Calculated change in volume per atom and substitution energy for point defects in crystals that contain magnesium

UPET 0.3.1 was used to calculate change in volume per atom and substitution energy at the PET-OMat-S level for 7 point defects in crystals that contain magnesium, and the table reports the values obtained.

| crystal | crystal structure | defect | change in volume (%) | substitution energy (eV) |
|---|---|---|---|---|
| MgSe | zinc blende | W-doped, cell of 54 atoms | −0.088 | 5.76 |
| Mg2ZnCdO4 | P4/mmm | Cu-doped, cell of 32 atoms | 0.397 | 4.78 |
| Li3MgAl4 | P-4m2 | Cd-doped, cell of 32 atoms | 2.232 | 0.32 |
| Mg2CdSnSe4 | P4/mmm | Al-doped, cell of 32 atoms | −0.839 | −0.13 |
| MgZn2O3 | P3m1 | Ga-doped, cell of 48 atoms | 0.383 | −0.14 |
| MgCuBi | half-Heusler | Te-doped, cell of 24 atoms | −0.057 | −0.42 |
| MgHgS2 | R3m | Cl-doped, cell of 28 atoms | 1.840 | −0.52 |

The largest change in volume per atom in the table belongs to Cd-doped Li3MgAl4 (2.232 %), the smallest to Al-doped Mg2CdSnSe4 (−0.839 %). From these data, no systematic connection between change in volume per atom and substitution energy can be stated.

The defects carry no charge, and the pure elements serve as the reservoirs for exchanged atoms.